**Crystals that contain titanium: density of states near the Fermi level, bulk modulus and Young's modulus**

Included here are 13 crystals that contain titanium, each with its density of states near the Fermi level, bulk modulus and Young's modulus. The calculations were carried out in the unnamed plane-wave code at the PBE level. Please bear in mind that some of these crystals exist only on paper, and calculations like these do not show which can be made.

```
crystal,DOS within 0.2 eV of the Fermi level (states/eV per atom),bulk modulus (GPa),Young's modulus (GPa)
TiTaC2 (P4/mmm),0.301,290.65,521.2
HfTiMo2C4 (C2/m),0.338,281.72,460.5
TiMn2Mo (Heusler),0.359,229.88,281.5
TiNbAl2Ru4 (R-3m),0.563,219.46,266.1
Ba2TiTaO6 (P4/mmm),0.244,163.79,253.3
Ti2NbRu4W (Pmmm),0.871,240.27,250.2
TiNbMo2 (Imm2),0.884,191.05,177.8
TiAlNi2 (Heusler),0.877,164.85,172.6
TiAl2Pt (Heusler),0.675,140.75,143.4
Ti2V2WMo (C2/m),1.250,178.19,141.6
TiZn3 (Cu3Au type),0.806,99.53,113.2
TiTaAl8 (P2/m),0.529,97.93,112.8
Ti3Au (Cu3Au type),1.651,133.42,63.3
```

Across the set, density of states near the Fermi level ranges from 0.244 states/eV per atom for Ba2TiTaO6 to 1.651 states/eV per atom for Ti3Au. Sorting the table by density of states near the Fermi level shows that the Young's modulus is mostly lower where the density of states near the Fermi level is higher, though not in every case. The trend does not hold for TiNbMo2 and TiTaAl8. Although TiNbMo2 has the higher density of states near the Fermi level of the two (0.884 states/eV per atom versus 0.529 states/eV per atom), its Young's modulus of 177.8 GPa is higher than that of TiTaAl8 (112.8 GPa). Splitting the table, the 3 crystals that contain tantalum average 0.358 states/eV per atom in density of states near the Fermi level, and the remainder 0.827 states/eV per atom.